**Calculated band gaps for crystals that contain selenium**

I used VASP 6.6.1 with HSEsol to calculate the band gaps of the 15 crystals that contain selenium in this table. I did not relax the structures with the method used for these numbers. They were relaxed with r2SCAN+D3(BJ) first. Unlike the other columns, the mean atomic mass follows directly from the formula.

```
crystal,mean atomic mass (u),band gap (eV)
ScAlSe3 (P3m1),61.77,2.1
Al2TeSe (R3m),65.13,1.6
Zn2SiGeSe6 (R3),70.53,0.9
Mo2Se3S (Pmn2_1),76.81,1.3
HfTiSe3S (C2/m),82.56,0.3
MoSe2 (P6_3/mmc),84.63,1.3
Ga2TeSe (R3m),86.50,1.1
MoTeSe (Pmn2_1),100.84,0.2
SbAs5Te7Se2 (P3m1),103.17,0.2
Hf2TeSeS2 (Pm),104.61,0.3
In2TeSe (R3m),109.05,0.7
BiSbSe3 (R3m),113.53,0.5
Pt3MoTe2Se6 (Pmm2),117.52,0.0
BiSb3Te3Se3 (R3m),119.40,0.2
Sb4Te5Se (P2/m),120.40,0.3
```

On the whole, the band gap is smaller where the mean atomic mass is higher. BiSbSe3 and MoTeSe go against this. BiSbSe3 has the higher mean atomic mass of the two, 113.53 u compared with 100.84 u, but its band gap, 0.5 eV, is larger than the 0.2 eV of MoTeSe.

Calculations of this kind leave open whether all these crystals can be made. Some of them exist only on paper.